**Calculated substitution energy, density of states near the Fermi level and change in volume per atom across sodium-doped crystals**

For 12 sodium-doped crystals, the substitution energy, density of states near the Fermi level and change in volume per atom listed here were calculated with PBE, using VASP 6.6.1.

| crystal | crystal structure | defect | substitution energy (eV) | DOS within 0.4 eV of the Fermi level (states/eV per atom) | change in volume (%) |
|---|---|---|---|---|---|
| HfTaNbC3 | P3m1 | Na-doped, cell of 24 atoms | 4.92 | 0.27 | 0.3 |
| Zr2HfN3 | Pmmn | Na-doped, cell of 24 atoms | 1.92 | 0.27 | 0.3 |
| HfTi2CN2 | P3m1 | Na-doped, cell of 24 atoms | 3.97 | 0.29 | -0.2 |
| ZrHfN2 | P4/mmm | Na-doped, cell of 32 atoms | 1.78 | 0.30 | 0.2 |
| Li2FeCoP2 | P-4m2 | Na-doped, cell of 24 atoms | 0.87 | 0.33 | 3.3 |
| ZrHfTiN3 | P3m1 | Na-doped, cell of 24 atoms | 2.07 | 0.33 | -0.3 |
| ZrHfTi2N4 | P2/m | Na-doped, cell of 32 atoms | 2.31 | 0.37 | -0.3 |
| CaPt2 | cubic Laves | Na-doped, cell of 24 atoms | 1.26 | 0.56 | -0.5 |
| ZrFePdSi2 | I-4m2 | Na-doped, cell of 25 atoms | 2.25 | 0.60 | 1.1 |
| Ca4AlBi | P4mm | Na-doped, cell of 24 atoms | 0.53 | 0.62 | 0.7 |
| SrCa3Mg8 | P3m1 | Na-doped, cell of 36 atoms | 0.55 | 0.68 | -0.1 |
| ZrNi2 | cubic Laves | Na-doped, cell of 24 atoms | 1.31 | 0.96 | -0.5 |

Here the density of states near the Fermi level and the change in volume per atom appear to vary independently of each other. Defect energies refer to neutral defects, with atoms exchanged with the pure elements.